Calculated values: band gaps of crystals that contain hafnium

The table below lists band gaps for 8 crystals that contain hafnium, calculated with WC in GPAW 26.7.0. The structures had been relaxed with PBE beforehand. Mean atomic mass is fixed by composition and is listed for reference, not as a result.

```
crystal             mean atomic mass (u)  band gap (eV)
Hf2Ge3Sn (I-4m2)                  115.60          0.000
HfSi (Pnma)                       103.29          0.000
HfWO5 (Pc)                         63.19          0.891
ZrHf3O8 (I-42m)                    62.89          4.365
BaSrHfTiO6 (Amm2)                  54.73          2.789
Sr2ZrHfO6 (P4/mmm)                 54.09          3.418
KScHf2O6 (Pmm2)                    53.70          3.576
Hf2SiSnO8 (I-4m2)                  52.65          3.224
```

HfWO5 and ZrHf3O8 have nearly the same mean atomic mass (63.19 u and 62.89 u) but clearly different band gap (0.891 eV and 4.365 eV). There is an inverse tendency between mean atomic mass and band gap. Where the mean atomic mass is higher, the band gap is mostly smaller. Compare ZrHf3O8 with Hf2SiSnO8: mean atomic mass 62.89 u against 52.65 u, so ZrHf3O8 has the higher mean atomic mass. Its band gap, 4.365 eV, is still larger than the 3.224 eV of Hf2SiSnO8.